Crystals that contain antimony: density, minimum optical phonon frequency, mean nearest-neighbour distance and maximum zone-centre phonon frequency without LO shift

Below are density, minimum optical phonon frequency, mean nearest-neighbour distance and maximum zone-centre phonon frequency without LO shift of 10 crystals that contain antimony. None of the values is measured. They were computed in MACE with MACE-MPA-0.

```
crystal	structure	density (g/cm³)	min. optical phonon at Γ (cm⁻¹)	mean nearest-neighbour distance (Å)	max. phonon at Γ, no LO shift (cm⁻¹)
Zr4CoIr3Sb4	P-43m	10.0	100	2.6736	221
Ba2BiSbO6	R-3	7.1	44	2.2147	665
Al3Ga2Sb2As3	R3m	4.4	39	2.5186	347
AlIn2Sb2P	P3m1	4.8	35	2.6132	384
In2AuSb	F-43m	9.1	34	3.1955	90
InB4Sb5	R3m	6.0	31	2.3580	492
Mg3Si2GeSb6	P31m	4.0	14	2.6524	328
K3SbO4	P-43n	2.9	-39	2.2229	706
TaPb2SbO6	P4/mmm	9.1	-174	2.2000	672
Li3SbAs2O6	C2/m	4.4	-295	2.0595	496
```

The trend is negative. A higher maximum zone-centre phonon frequency without LO shift usually comes with a smaller mean nearest-neighbour distance. K3SbO4 goes against this trend. Its maximum zone-centre phonon frequency without LO shift is higher than that of Li3SbAs2O6, 706 cm⁻¹ against 496 cm⁻¹. Yet its mean nearest-neighbour distance is larger, 2.2229 Å against 2.0595 Å. The largest mean nearest-neighbour distance belongs to In2AuSb, at 3.1955 Å. The smallest belongs to Li3SbAs2O6, at 2.0595 Å.

Some phonon frequencies in the table are negative. These are imaginary frequencies. They mean the structure is not stable in this form. The results do not establish that every crystal can be made. Some exist only on paper.